**Band gap and formation energy of crystals of space group C2 that contain oxygen**

The table below gives the band gap and formation energy of 7 crystals of space group C2 that contain oxygen. All values come from PBE+D3(BJ) calculations carried out in CP2K 2026.2.

```
crystal	band gap (eV)	formation energy (eV/atom)
SiO2	5.708	-2.69
SiGeO4	4.066	-2.10
SiGeSn2O8	2.610	-1.72
SnSiO4	2.462	-1.90
K2SnPbO3	1.150	-1.37
Bi4S3O3	0.378	-0.75
Bi4Te3O3	0.000	-0.50
```

The band gap spans a range from 0.000 eV for Bi4Te3O3 to 5.708 eV for SiO2. As a rule, though not without exception, the crystals with the higher formation energy show the smaller band gap.

One exception concerns SiGeSn2O8 and SnSiO4: SiGeSn2O8 has the higher formation energy, −1.72 eV/atom compared with −1.90 eV/atom, but its band gap, 2.610 eV, is larger than the 2.462 eV of SnSiO4. The 4 crystals that contain silicon have a mean band gap of 3.712 eV, the others one of 0.509 eV.